**Table of mean nearest-neighbour distance and density for crystals that contain lithium**

For 13 crystals that contain lithium we computed the mean nearest-neighbour distance and density with MACE-MPA-0 in MACE, and the results are collected in the table. The mean atomic mass is included for reference and is simply worked out from the formula of each crystal.

| crystal | structure | mean nearest-neighbour distance (Å) | mean atomic mass (u) | density (g/cm³) |
|---|---|---|---|---|
| NaLi3Cu4O4 | Imm2 | 1.931 | 30.17 | 3.83 |
| Li2Ni3SbO8 | R-3m | 1.944 | 31.41 | 4.99 |
| Li5TaO5 | C2/m | 1.990 | 26.88 | 4.42 |
| RbLi2H3 | P-3m1 | 2.289 | 17.06 | 2.16 |
| NaLiCu2S2 | Immm | 2.292 | 36.86 | 2.63 |
| Li3BiS3 | R3c | 2.449 | 46.57 | 3.77 |
| Li2ZnCdP2 | R3m | 2.519 | 42.27 | 4.01 |
| LiGaGe | P6_3mc | 2.637 | 49.76 | 4.69 |
| Li2AlPd | F-43m | 2.639 | 36.82 | 4.32 |
| LiZn | P4/mmm | 2.673 | 36.16 | 4.08 |
| LiZnSb | P6_3mc | 2.750 | 64.69 | 5.20 |
| LiInAg2 | Heusler | 2.875 | 84.38 | 7.66 |
| Li4Mg2SnPb | R-3m | 2.901 | 50.28 | 4.34 |

The mean nearest-neighbour distance spans the range from 1.931 Å for NaLi3Cu4O4 to 2.901 Å for Li4Mg2SnPb. If you compare two crystals from the table, the one with the higher mean atomic mass usually also has the larger mean nearest-neighbour distance.

The tendency does not hold for Li3BiS3 and LiZn. The mean atomic mass of Li3BiS3 is higher, 46.57 u compared with 36.16 u, but its mean nearest-neighbour distance, 2.449 Å, is smaller than that of LiZn, 2.673 Å. Another exception appears when NaLi3Cu4O4 is compared with RbLi2H3. Although NaLi3Cu4O4 has the higher mean atomic mass of the two (30.17 u versus 17.06 u), its mean nearest-neighbour distance of 1.931 Å is smaller than the value of 2.289 Å found for RbLi2H3.